For 8 crystals that contain calcium we collect here the density, band gap and volume per atom, obtained from calculations with WC in GPAW.

```
crystal   structure  density (g/cm³)  band gap (eV)  volume per atom (Å³)
CaSi2        P4_132             2.52          0.000                21.157
CaCl2      fluorite             2.53          4.739                24.322
CaBeSeS        P3m1             2.94          1.593                22.640
SrCa2PN      P4/mmm             3.20          0.341                22.070
CaF2       fluorite             3.27          7.340                13.214
CaCo2S4      spinel             3.80          0.798                17.885
CaGa2P2    P6_3/mmc             3.84          0.150                20.887
CaFe2As2     I4/mmm             6.26          0.000                15.993
```

Of the crystals in the table, CaCl2 has the largest volume per atom, at 24.322 Å³, and CaF2 the smallest, at 13.214 Å³. On the whole, the volume per atom is smaller in crystals whose density is higher, although not in every case. Compare CaBeSeS with CaSi2. Although CaBeSeS has the higher density (2.94 g/cm³ versus 2.52 g/cm³), its volume per atom of 22.640 Å³ is larger than that of CaSi2, which is 21.157 Å³. Although CaBeSeS has the larger volume per atom, it is the denser of the two. The reason is that its atoms are heavier on average, 40 u against 32 u for CaSi2. It is well known that WC usually underestimates band gaps compared with measurement.